Calculated with r2SCAN in VASP 6.6.1, the minimum direct gap and effective electron mass of 8 crystals that contain gallium are set out below.

```
crystal      structure  minimum direct gap (eV)  electron mass (mₑ)
Al4GaSb2As3        R3m                    0.428                 0.1
Al2GaSb3          Imm2                    1.344                 0.2
LuAlGa2S6           R3                    1.625                 0.3
LuGaO3             R3m                    1.878                 0.3
Sr3Ga2O6        I4/mmm                    2.481                 0.4
Al2Ga3BN6         P3m1                    3.284                 0.3
Zn2GaPN4           I-4                    3.419                 0.3
GaInF6             R-3                    5.578                 0.5
```

The minimum direct gaps and effective electron masses broadly rise together: crystals with a larger minimum direct gap mostly show a larger effective electron mass. Zn2GaPN4 is an exception: its minimum direct gap is larger than that of Sr3Ga2O6 (3.419 eV against 2.481 eV), yet its effective electron mass is smaller (0.3 mₑ against 0.4 mₑ).